Elastic constant C13 and elastic constant C12 for crystals of space group P4mm

This table gives the elastic constant C13 and elastic constant C12 of 12 crystals of space group P4mm. Every value was computed with MACE-MPA-0+D3(BJ) using MACE 0.3.16.

```
crystal      C13 (GPa)  C12 (GPa)
Ca2TaGaN4        72.60        151
Ba2TaGaN4        65.97        133
CdPbO2           21.73         85
MgSn3O4          26.38         85
BaCaTi2O6        81.46         84
MgSn5O6          29.31         83
ZnPb3O4          16.31         80
Cu2Bi2SeSO2      67.68         76
ZnSn3O4          19.79         69
TlSbO2            9.07         62
Bi2IBrO2         13.97         51
Cu2ICl           20.65         17
```

Values of elastic constant C12 range from 17 GPa for Cu2ICl up to 151 GPa for Ca2TaGaN4. Sorting by elastic constant C13 shows a tendency: the higher the elastic constant C13, the higher the elastic constant C12, with some departures. Consider Cu2Bi2SeSO2 and CdPbO2. Although the elastic constant C13 of Cu2Bi2SeSO2 is higher (67.68 GPa against 21.73 GPa), its elastic constant C12 is lower: 76 GPa against 85 GPa. BaCaTi2O6 is another exception: its elastic constant C13 is higher than that of Ba2TaGaN4 (81.46 GPa vs. 65.97 GPa), yet its elastic constant C12 is lower (84 GPa vs. 133 GPa).